Results for yttrium-doped crystals: change in volume per atom and distance to the site's neighbours

For 11 yttrium-doped crystals, the change in volume per atom and distance to the site's neighbours were calculated in UPET at the PET-OMat-S level and are listed in the table.

| crystal | crystal structure | defect | change in volume (%) | mean distance to neighbours (Å) |
|---|---|---|---|---|
| Th3Na | Cu3Au type | Y-doped, cell of 32 atoms | 0.34 | 3.554 |
| BaPd2As2 | I4/mmm | Y-doped, cell of 25 atoms | -2.06 | 3.406 |
| BaSrNb2O6 | Fm-3m | Y-doped, cell of 40 atoms | 0.20 | 2.852 |
| KCuH3 | I4/mcm | Y-doped, cell of 40 atoms | -4.24 | 2.429 |
| Zr3HfC4 | Cmmm | Y-doped, −2.4% biaxial strain in the (110) plane, cell of 32 atoms | 0.80 | 2.386 |
| ScAlO3 | Pnma | Y-doped, cell of 40 atoms | 1.31 | 2.366 |
| BaF2 | fluorite | Y-doped, cell of 24 atoms | -4.16 | 2.362 |
| ScGaN2 | R-3m | Y-doped, cell of 28 atoms | 2.17 | 2.317 |
| LiNbO3 | R3c | Y-doped, cell of 40 atoms | 3.67 | 2.241 |
| AlIn7N8 | Pm | Y-doped, cell of 32 atoms | 0.92 | 2.224 |
| ZnO | wurtzite | Y-doped, cell of 36 atoms | 2.80 | 2.150 |

Sorting by distance to the site's neighbours roughly reverses the order by change in volume per atom: a larger distance to the site's neighbours mostly goes with a smaller change in volume per atom. Y-doped Th3Na and Y-doped KCuH3 break the pattern. Y-doped Th3Na has the larger distance to the site's neighbours, 3.554 Å to 2.429 Å, but its change in volume per atom is larger, 0.34 % to -4.24 %.